Table of maximum shift of a host atom and outward shift of the neighbours for point defects in crystals that contain silicon

For each of 14 point defects in crystals that contain silicon, the table shows the maximum shift of a host atom and outward shift of the neighbours. These figures were computed with MACE-MPA-0, using MACE.

```
crystal,crystal structure,defect,max. shift of a host atom (Å),mean outward shift of neighbours (Å)
Si3Ge5Sn2,R3m,"Sn vacancy (site 1 of 2), cell of 29 atoms",2.24,-0.690
TaSiC2,P3m1,"Si-on-Ta antisite (site 3 of 3), cell of 36 atoms",0.39,-0.170
TiSiC2,R3m,"C-on-Si antisite, cell of 28 atoms",0.38,-0.288
V2CoNiSi2,R3m,"Ni vacancy, cell of 23 atoms",0.32,-0.146
SiO2,P1,"O vacancy (site 1 of 8), cell of 23 atoms",0.32,-0.167
ZrSi3Ge2N8,Pm,"N vacancy (site 1 of 8), cell of 41 atoms",0.26,-0.082
Si5Ge,C2/m,"Si vacancy (site 3 of 3), cell of 35 atoms",0.25,-0.209
InCuSiSe4,I-4,"Cu-on-In antisite, cell of 35 atoms",0.21,-0.200
HfSi4GeN8,Pm,"N vacancy (site 8 of 8), cell of 41 atoms",0.20,-0.205
Si2GeSn,P-4m2,"Sn-on-Si antisite, +2.4% biaxial strain in the (001) plane, cell of 32 atoms",0.18,0.177
Si7Sn,P-43m,"Sn-on-Si antisite (next to 4 Si), cell of 32 atoms",0.18,0.183
ZrCo2Si2,I4/mmm,"Si-on-Zr antisite, cell of 25 atoms",0.09,0.003
WMoSi4,Cmmm,"W vacancy, cell of 35 atoms",0.04,-0.022
Li2Ga2SiGe,P-4m2,"Ga-on-Si antisite, cell of 24 atoms",0.04,0.030
```

The Sn-on-Si antisite in Si7Sn has the largest outward shift of the neighbours in the table, 0.183 Å. The smallest outward shift of the neighbours belongs to the Sn vacancy in Si3Ge5Sn2, at -0.690 Å. As a rule here, the maximum shift of a host atom is smaller in crystals whose outward shift of the neighbours is larger. Compare the Ni vacancy in V2CoNiSi2 with the N vacancy in HfSi4GeN8. With -0.146 Å against -0.205 Å, the Ni vacancy in V2CoNiSi2 has the larger outward shift of the neighbours. Its maximum shift of a host atom, however, is larger, at 0.32 Å against 0.20 Å.